## Table of change in volume per atom and distance to the site's neighbours for iron-doped crystals that contain gallium

The change in volume per atom and distance to the site's neighbours given here for 10 iron-doped crystals that contain gallium are results of PET-OMat-S calculations run in UPET.

```
crystal     crystal structure                      defect  change in volume (%)  mean distance to neighbours (Å)
AgGaS2                  I-42d  Fe-doped, cell of 32 atoms                −0.475                             2.29
GaAlN2                 Pmn2_1  Fe-doped, cell of 32 atoms                 0.276                             1.99
ZnGaTlO4                  R3m  Fe-doped, cell of 28 atoms                 0.488                             1.99
Al3Ga2InN6                 P1  Fe-doped, cell of 36 atoms                 0.744                             2.01
YGa5Co                 P4/mmm  Fe-doped, cell of 28 atoms                 0.097                             2.47
Al6Ga                    R-3m  Fe-doped, cell of 28 atoms                −2.494                             2.78
AlGa2As3                 Imm2  Fe-doped, cell of 30 atoms                −0.541                             2.42
MnGa4                   Im-3m  Fe-doped, cell of 30 atoms                −0.775                             2.49
Ga5As4P                   R3m  Fe-doped, cell of 30 atoms                −0.729                             2.37
GaN               zinc blende  Fe-doped, cell of 32 atoms                 0.253                             1.99
```

- Averaged over the 3 crystals that contain nitrogen, the distance to the site's neighbours is 2.00 Å. The remaining crystals average 2.40 Å.
- Crystals with a larger distance to the site's neighbours tend to have a smaller change in volume per atom.
- Fe-doped Al3Ga2InN6 has a larger distance to the site's neighbours than Fe-doped GaAlN2, 2.01 Å against 1.99 Å. Its change in volume per atom is nevertheless larger, 0.744 % against 0.276 %.
- Another exception concerns Fe-doped YGa5Co and Fe-doped Ga5As4P. The distance to the site's neighbours of Fe-doped YGa5Co is larger (2.47 Å against 2.37 Å), but its change in volume per atom is larger (0.097 % against −0.729 % for Fe-doped Ga5As4P).